FLEUR MaX-R8.1 was used to calculate band gap and effective electron mass at the PBEsol level for 10 crystals that contain barium, and the table reports the values obtained. The crystal structures were relaxed beforehand with r2SCAN.

```
crystal     structure  band gap (eV)  electron mass (mₑ)
BaSr2O3          Cmcm            2.7               0.715
Ba2TaAsO6       Fm-3m            2.3               0.630
BaZrAl2O6      P4/mmm            1.7               0.596
BaCaZrTiO6      F-43m            2.4               0.589
BaSrZrTiO6      F-43m            2.4               0.584
BaCaTi2O6      P4/mmm            1.8               0.563
BaSrPb2O6        Imm2            0.3               0.474
Ba3SeS2         P-3m1            2.0               0.430
BaPtS3       P6_3/mmc            0.6               0.393
BaTiSO2        P4/mmm            0.6               0.362
```

The largest value of band gap is found for BaSr2O3, the smallest for BaSrPb2O6. The two values are 2.7 eV and 0.3 eV. The data show a tendency for a larger band gap to go with a larger effective electron mass. Compare BaSrZrTiO6 (band gap 2.4 eV, effective electron mass 0.584 mₑ) with BaZrAl2O6 (band gap 1.7 eV, effective electron mass 0.596 mₑ). Here the crystal with the larger band gap has the smaller effective electron mass. Mean band gap: 1.1 eV for the 3 crystals that contain sulfur, 1.9 eV for the remaining crystals. Synthesizability is outside the scope of these calculations, and some of the crystals exist only on paper.